Calculated ionisation energy and band gap of films that contain phosphorus

The table that follows reports the ionisation energy and band gap of 11 films that contain phosphorus, each calculated with PBE in VASP. All structures had previously been relaxed with PBEsol, a different method from the one used for the properties.

```
crystal,crystal structure,film,ionisation energy (eV),band gap (eV)
ScPO4(110),I4_1/amd,7.0 Å,7.8,4.2
Al5As2P3(100),Imm2,3.9 Å,5.9,2.1
ZnSiP2(11-20),R3m,3.8 Å,5.8,1.5
Al2PN(11-20),R3m,6.9 Å,5.3,1.4
CdGeP2(110),I-42d,4.0 Å,5.6,1.3
Al3AsP2(11-20),P3m1,7.8 Å,5.6,1.3
In2AsP(110),I-42d,8.4 Å,5.0,1.1
In3As2P(100),Imm2,8.5 Å,5.0,1.0
Al2GaP3(11-20),P3m1,9.7 Å,5.6,1.0
AlIn2SbP2(010),Imm2,10.6 Å,4.6,0.4
BP(110),zinc blende,11.2 Å,5.5,0.2
```

As a rule, though not without exceptions, a higher ionisation energy goes along with a larger band gap in this set. The trend does not hold for Al2GaP3(11-20) and Al2PN(11-20). Although the ionisation energy of Al2GaP3(11-20), 5.6 eV, is higher than that of Al2PN(11-20), 5.3 eV, its band gap is smaller, at 1.0 eV against 1.4 eV. Another case that runs against the trend involves BP(110) and In2AsP(110). Although the ionisation energy of BP(110) is higher (5.5 eV versus 5.0 eV), its band gap (0.2 eV) is smaller than that of In2AsP(110) (1.1 eV). The ionisation energy ranges from 4.6 eV for AlIn2SbP2(010) up to 7.8 eV for ScPO4(110). Averaged over the 3 crystals that contain indium, the ionisation energy is 4.9 eV, compared with 5.9 eV for the remaining ones.